**Density, elastic constant C44 and longitudinal speed of sound of crystals of three elements**

This file covers 9 crystals of three elements. Their density, elastic constant C44 and longitudinal speed of sound are results of calculations with PW91 in SIESTA 5.4.2, not measured values.

| crystal | structure | density (g/cm³) | C44 (GPa) | longitudinal speed of sound (km/s) |
|---|---|---|---|---|
| Na3LiI4 | P-43m | 2.8 | 0 | 2.1 |
| ZnCd2Te3 | I-4m2 | 5.4 | 13 | 3.0 |
| HgCdSe2 | P3m1 | 6.6 | 11 | 3.3 |
| ZnCd2Se3 | I-4m2 | 5.3 | 23 | 3.7 |
| ZnCd2S3 | I-4m2 | 4.4 | 30 | 4.5 |
| KMgP | P4/nmm | 2.0 | 15 | 5.4 |
| GaBP2 | R3m | 3.6 | 66 | 7.4 |
| GaAlN2 | P3m1 | 4.6 | 96 | 8.4 |
| YSc2N3 | I4/mmm | 4.8 | 144 | 8.6 |

Of the crystals listed, YSc2N3 has the highest elastic constant C44 (144 GPa) and Na3LiI4 the lowest (0 GPa). A higher longitudinal speed of sound goes, for most of the crystals, with a higher elastic constant C44. HgCdSe2 and ZnCd2Te3 run against the tendency: with a longitudinal speed of sound of 3.3 km/s against 3.0 km/s, HgCdSe2 has the higher longitudinal speed of sound, whereas its elastic constant C44, 11 GPa against 13 GPa, is lower. Separating the 4 crystals that contain cadmium from the others gives mean values of the elastic constant C44 of 19 GPa and 64 GPa, respectively. Moving down the group gives an elastic constant C44 that decreases without exception: ZnCd2S3 30 GPa, ZnCd2Se3 23 GPa, ZnCd2Te3 13 GPa.